### Crystals that contain nitrogen: computed Fermi velocity and density of states near the Fermi level

The table below lists the Fermi velocity and density of states near the Fermi level of 8 crystals that contain nitrogen, calculated with LDA in PySCF 2.15.1. Structural relaxation was done separately with PBE, and the relaxed structures were used as input. No calculation is needed for the mean atomic mass, which is fixed by the formula of each crystal.

| crystal | structure | mean atomic mass (u) | mean Fermi velocity (×10⁵ m/s) | DOS within 0.2 eV of the Fermi level (states/eV per atom) |
|---|---|---|---|---|
| VN | rock salt | 32 | 4.35 | 0.84 |
| TiNbN2 | P4/mmm | 42 | 7.82 | 0.46 |
| TiNbN2 | P-6m2 | 42 | 2.46 | 0.63 |
| AlGaAsN | Pmm2 | 46 | 4.47 | 0.16 |
| NbN | rock salt | 53 | 8.72 | 0.45 |
| AlGaSbN | Pmm2 | 58 | 7.34 | 0.33 |
| PrN | rock salt | 77 | 0.43 | 3.38 |
| TmN | rock salt | 91 | 0.56 | 3.79 |

Where a crystal has a higher Fermi velocity than another, its density of states near the Fermi level is in most cases lower. A counterexample is given by TiNbN2 (P4/mmm) and AlGaAsN. Although TiNbN2 (P4/mmm) has the higher Fermi velocity (7.82 ×10⁵ m/s against 4.47 ×10⁵ m/s), a higher density of states near the Fermi level is obtained for it (0.46 states/eV per atom against 0.16 states/eV per atom). When only the 3 crystals that contain niobium are considered, the mean Fermi velocity is 6.33 ×10⁵ m/s. The rest average 3.43 ×10⁵ m/s.